## Mean nearest-neighbour distance and surface energy for a set of films with (11-20) faces that contain carbon

Listed here are 11 films with (11-20) faces that contain carbon with their mean nearest-neighbour distance and surface energy, all calculated at the MACE-MPA-0 level using MACE 0.3.16.

| crystal | crystal structure | film | mean nearest-neighbour distance (Å) | surface energy (J/m²) |
|---|---|---|---|---|
| TaVC(11-20) | P3m1 | 4.5 Å | 2.018 | 3.06 |
| TiVCN(11-20) | R3m | 8.8 Å | 2.004 | 2.44 |
| Nb2AlC(11-20) | P6_3/mmc | 4.7 Å | 2.267 | 2.36 |
| TaNbCN(11-20) | R3m | 6.3 Å | 2.096 | 2.28 |
| MoSiC2(11-20) | R3m | 9.3 Å | 1.893 | 2.01 |
| TaCr3CN3(11-20) | P3m1 | 5.5 Å | 1.917 | 1.67 |
| ZrSiC2(11-20) | P6_3mc | 4.9 Å | 1.832 | 0.99 |
| AlInCO(11-20) | P3m1 | 3.4 Å | 1.901 | 0.83 |
| CaCN2(11-20) | R-3m | 7.4 Å | 1.518 | 0.72 |
| Si3Ge5C2(11-20) | R3m | 3.6 Å | 2.061 | 0.48 |
| AlInTeC(11-20) | R3m | 7.1 Å | 2.249 | 0.45 |

In this table there is no clear relation between mean nearest-neighbour distance and surface energy.